Calculated volume per atom and bulk modulus across crystals of space group Cmmm that contain oxygen

We compute the volume per atom and bulk modulus of 10 crystals of space group Cmmm that contain oxygen with PET-OMat-S, using UPET 0.3.1, and collect the results in the table.

```
crystal,volume per atom (Å³),bulk modulus (GPa)
SrCo2O3,13.69,74.9
MoSeO4,11.98,176.1
MgTa2O6,11.81,176.4
GeSnO4,11.17,185.5
HfSnO4,12.68,189.2
HfGeO4,11.26,205.6
Ta3WO8,12.24,218.6
HfV3O8,10.90,221.0
SiGeO4,8.87,230.2
HfSiO4,10.34,240.3
```

The table places HfSiO4 at the top in bulk modulus, with 240.3 GPa, and SrCo2O3 at the bottom, with 74.9 GPa. Crystals with a larger volume per atom mostly have a lower bulk modulus. One exception involves Ta3WO8 and GeSnO4. The volume per atom of Ta3WO8 is larger (12.24 Å³ against 11.17 Å³), but its bulk modulus is higher (218.6 GPa against 185.5 GPa). HfSnO4 and MoSeO4 likewise break the pattern. HfSnO4 shows the larger volume per atom, 12.68 Å³ compared with 11.98 Å³, but its bulk modulus is higher, at 189.2 GPa compared with 176.1 GPa for MoSeO4. Along the series HfSiO4 240.3 GPa, HfGeO4 205.6 GPa, HfSnO4 189.2 GPa, the bulk modulus falls at each step down the group.